Point defects in crystals that contain tin: maximum shift of a host atom, outward shift of the neighbours and defect formation energy

This table holds 11 point defects in crystals that contain tin. Each row gives the maximum shift of a host atom, outward shift of the neighbours and defect formation energy, calculated with PBEsol in the unnamed plane-wave code.

| crystal | crystal structure | defect | max. shift of a host atom (Å) | mean outward shift of neighbours (Å) | defect formation energy (eV) |
|---|---|---|---|---|---|
| Si9Sn | R3m | Sn-on-Si antisite (site 1 of 9), cell of 30 atoms | 0.211 | 0.17 | −0.279 |
| GeSnBi4Te4Se4 | – | Te vacancy (site 4 of 4), sheet, cell of 27 atoms | 0.398 | −0.18 | 1.770 |
| Ge2SnN4 | P2_1/m | Sn vacancy, cell of 27 atoms | 0.515 | 0.06 | 8.044 |
| SrSnS3 | Pnma | S vacancy (next to 2 Sn), cell of 39 atoms | 0.469 | −0.02 | 1.623 |
| Co3Sn2S2 | R-3m | S vacancy, cell of 27 atoms | 0.135 | −0.03 | 2.645 |
| GeSnSb4Te8 | P-1 | Ge-on-Sb antisite (site 2 of 2), cell of 28 atoms | 0.164 | −0.10 | 0.020 |
| SnSiO4 | Cmmm | O vacancy (4-fold site), cell of 23 atoms | 0.828 | −0.22 | 3.594 |
| Sn3PbO4 | – | Sn vacancy (site 2 of 2), sheet, cell of 31 atoms | 1.116 | 0.09 | 2.797 |
| Si2Ge3Sn | P3m1 | Ge-on-Sn antisite (site 1 of 2), cell of 48 atoms | 0.152 | −0.12 | −0.269 |
| Al2Ga2SnO8 | C2/m | O vacancy (site 3 of 4), cell of 38 atoms | 0.190 | −0.19 | 5.764 |
| CoCu2SnS4 | I-42m | Co-on-Cu antisite, cell of 32 atoms | 0.113 | −0.10 | 0.410 |

We find no clear link between the defect formation energy and the outward shift of the neighbours in these crystals. The defects have no charge, and their energies assume exchange of atoms with the pure elements.